For 12 crystals that contain tin, the table lists mean nearest-neighbour distance and density. These are calculated values, obtained with PBEsol in GPAW. I worked out the mean atomic mass from each formula, so it isn't a product of the calculations.

\begin{tabular}{lrrr}
\hline
crystal & mean atomic mass (u) & mean nearest-neighbour distance (Å) & density (g/cm³) \\
\hline
Cs2Sn2Br5Cl (Pmc2\_1) & 93.82 & 3.01 & 4.44 \\
SnBi2Se4 (I-4m2) & 121.79 & 2.91 & 7.12 \\
Cu2SnSb (Cmmm) & 91.89 & 2.90 & 8.33 \\
Zn2Cd2SnTe5 (Imm2) & 111.23 & 2.71 & 5.58 \\
Cu3Sn (P6\_3/mmc) & 77.34 & 2.61 & 9.24 \\
GeSn (Pm) & 95.67 & 2.61 & 5.57 \\
Ni4CuAgSn2 (R-3m) & 80.45 & 2.53 & 9.92 \\
Ge4Sn (C2/m) & 81.85 & 2.49 & 5.41 \\
Si7Sn (C2/m) & 39.41 & 2.37 & 3.03 \\
Si15Sn (Amm2) & 33.75 & 2.37 & 2.69 \\
Si5Ge4SnC2 (Pm) & 47.81 & 2.16 & 4.50 \\
Sn2CO2 (I-4m2) & 56.29 & 2.03 & 6.57 \\
\hline
\end{tabular}

There is a general tendency for the mean nearest-neighbour distance to be larger where the mean atomic mass is higher. Sn2CO2 has a higher mean atomic mass than Si15Sn (56.29 u against 33.75 u), but its mean nearest-neighbour distance, 2.03 Å, is smaller than that of Si15Sn, 2.37 Å. There's a further case with Zn2Cd2SnTe5 and Cs2Sn2Br5Cl. Of the two, Zn2Cd2SnTe5 has the higher mean atomic mass, 111.23 u compared with 93.82 u, but its mean nearest-neighbour distance of 2.71 Å is smaller than the 3.01 Å of Cs2Sn2Br5Cl. The mean nearest-neighbour distance ranges from 2.03 Å for Sn2CO2 up to 3.01 Å for Cs2Sn2Br5Cl.